### Crystals of space group P6_422: minimum direct gap and density

Here are 8 crystals of space group P6_422. For each I give the minimum direct gap and density as I calculated them at the PBE level with VASP 6.6.1.

<table>
<tr><th>crystal</th><th>minimum direct gap (eV)</th><th>density (g/cm³)</th></tr>
<tr><td>ZnSe</td><td>0.5</td><td>5.614</td></tr>
<tr><td>ZnO</td><td>0.7</td><td>6.081</td></tr>
<tr><td>HfO2</td><td>4.6</td><td>4.685</td></tr>
<tr><td>SnO2</td><td>1.9</td><td>3.587</td></tr>
<tr><td>ZnTe</td><td>0.3</td><td>6.008</td></tr>
<tr><td>BSbO4</td><td>2.1</td><td>3.650</td></tr>
<tr><td>MgTe</td><td>1.6</td><td>4.144</td></tr>
<tr><td>ZnS</td><td>1.5</td><td>4.427</td></tr>
</table>

Of all the crystals here, ZnO has the highest density, 6.081 g/cm³, and SnO2 the lowest density, 3.587 g/cm³. Where the density is higher, the minimum direct gap is mostly smaller.

Compare HfO2 with SnO2. The density of HfO2 is 4.685 g/cm³, that of SnO2 3.587 g/cm³, but the minimum direct gap of HfO2, 4.6 eV, is larger than that of SnO2, 1.9 eV. If I take only the 4 crystals that contain zinc, the density averages 5.532 g/cm³. The others average 4.016 g/cm³.